# Computed ionisation energy, electron affinity, mean nearest-neighbour distance and band gap of films with (010) faces

Here is a table of 16 films with (010) faces with their ionisation energy, electron affinity, mean nearest-neighbour distance and band gap, all calculated with r2SCAN+rVV10 in the unnamed plane-wave code.

```
crystal          crystal structure    film  ionisation energy (eV)  electron affinity (eV)  mean nearest-neighbour distance (Å)  band gap (eV)
FeAsSe(010)                 P2_1/c   5.8 Å                     5.0                   4.686                                 2.28            0.3
Sc2GeTe3Se(010)               Imm2  14.5 Å                     4.6                   4.186                                 2.71            0.4
PbO2(010)                     Pbcn   8.9 Å                     7.7                   7.064                                 2.11            0.6
Sn3PbO8(010)                  Cmmm  10.4 Å                     7.5                   6.837                                 2.03            0.6
AlGaIn3P5(010)                  Cm   6.0 Å                     5.6                   4.707                                 2.41            0.9
YSc2In2N5(010)                Imm2   4.6 Å                     4.0                   2.702                                 2.24            1.3
Pb3SeS2(010)                  Immm  12.0 Å                     4.6                   3.101                                 2.76            1.5
TaVO5(010)                  P2_1/m   7.5 Å                     6.9                   4.939                                 1.76            2.0
SiGeN2O(010)                    Cm   7.5 Å                     6.7                   4.604                                 1.68            2.1
MgZnO2(010)                 Pmc2_1  11.2 Å                     5.2                   3.026                                 1.92            2.2
ScAl2InO6(010)              P2_1/c   7.7 Å                     6.1                   3.849                                 1.81            2.2
NbVO5(010)                      Cm   3.7 Å                     7.1                   4.529                                 1.74            2.6
TaInO4(010)                   P2/c  11.6 Å                     7.3                   3.616                                 1.95            3.7
HfO2(010)                     Pnma   8.2 Å                     7.3                   2.939                                 2.08            4.3
NbAlO4(010)                   Pbcn   5.6 Å                     7.8                   3.432                                 1.79            4.3
KCSN(010)                     Pbcm   6.6 Å                     6.4                   1.580                                 1.68            4.8
```

On the whole, the mean nearest-neighbour distance goes down as the band gap goes up: where the band gap is larger, the mean nearest-neighbour distance is usually smaller. The trend does not hold everywhere. HfO2(010) has a larger band gap than TaVO5(010) (4.3 eV vs. 2.0 eV), and still its mean nearest-neighbour distance (2.08 Å) is larger than that of TaVO5(010) (1.76 Å).